### Calculated values: band gap, effective electron mass and effective hole mass of crystals that contain zinc

The following table gives calculated band gap, effective electron mass and effective hole mass for 16 crystals that contain zinc. The calculations used PBE+D3(BJ) as implemented in GPAW. The geometries used here come from an earlier relaxation with PBEsol.

```
crystal      structure  band gap (eV)  electron mass (mₑ)  hole mass (mₑ)
Zn3CdTe3Se        P3m1          0.311                 0.1             0.2
Zn6BeHgS8         P3m1          1.280                 0.2             0.8
MgZn3Se4         I-42m          1.649                 0.1             0.3
Zn2TeSe           P3m1          0.616                 0.1             0.2
ZnGa2Se4           I-4          1.575                 0.1             0.3
Zn3Sb2S2Cl8       C2/m          2.568                 0.8             1.5
Li4Zn4As3P       P-43m          1.012                 0.1             0.2
Zn2Cd2TeSe3       P3m1          0.611                 0.1             0.2
MgZn3Te4         I-42m          1.526                 0.1             0.2
MgZnCd2Se4        Amm2          1.092                 0.1             0.3
MgZn2CdS4         P3m1          1.713                 0.2             0.5
MgZnGe2O6           R3          3.023                 0.3             2.2
ZnCdC2O6           R-3          3.369                 0.7             1.7
MgZn6HgS8         P3m1          1.157                 0.2             0.5
MgZnAsF           P3m1          0.527                 0.2             0.6
ZnCd3Se4          P3m1          0.672                 0.1             0.2
```

- Where the band gap is larger, the effective hole mass is usually larger too.
- One departure from the trend concerns MgZn3Te4 and MgZnAsF. The band gap is 1.526 eV for MgZn3Te4 and 0.527 eV for MgZnAsF, while the effective hole mass is 0.2 mₑ and 0.6 mₑ respectively, so the effective hole mass of MgZn3Te4 is smaller.
- A mean band gap of 0.766 eV applies to the 4 crystals that contain tellurium, while the rest average 1.636 eV.

PBE+D3(BJ) typically underestimates band gaps relative to measurement.